The table below gives the formation energy, maximum atomic spin moment and degree of spin polarisation near the Fermi level of 8 crystals that contain cobalt, all calculated with PBEsol in VASP 6.6.1.

\begin{tabular}{lrrr}
\hline
crystal & formation energy (eV/atom) & max. spin moment of an atom (μB) & degree of spin polarisation (\%) \\
\hline
Fe4CoPt5 (P4/mmm) & -0.1785 & 2.848 & 43.5 \\
FeCo8 (I4/mmm) & 0.0215 & 2.545 & 70.8 \\
FeCo (P2\_1/m) & 0.0181 & 2.542 & 65.1 \\
MgCoO3 (cubic perovskite) & -1.2638 & 1.733 & 79.1 \\
CoRhIr2 (C2/m) & 0.0159 & 1.492 & 8.1 \\
Mn3Co5 (P3m1) & 0.0030 & 1.430 & 6.4 \\
AlCoAg (P3m1) & 0.0556 & 0.968 & 41.2 \\
CoAu3Sn4 (P2/m) & -0.1764 & 0.290 & 3.7 \\
\hline
\end{tabular}

On the whole, crystals with a higher degree of spin polarisation near the Fermi level also have a larger maximum atomic spin moment, though not without exceptions. MgCoO3 goes against this: its degree of spin polarisation near the Fermi level is higher than that of Fe4CoPt5 (79.1 % against 43.5 %), yet its maximum atomic spin moment is smaller (1.733 μB against 2.848 μB).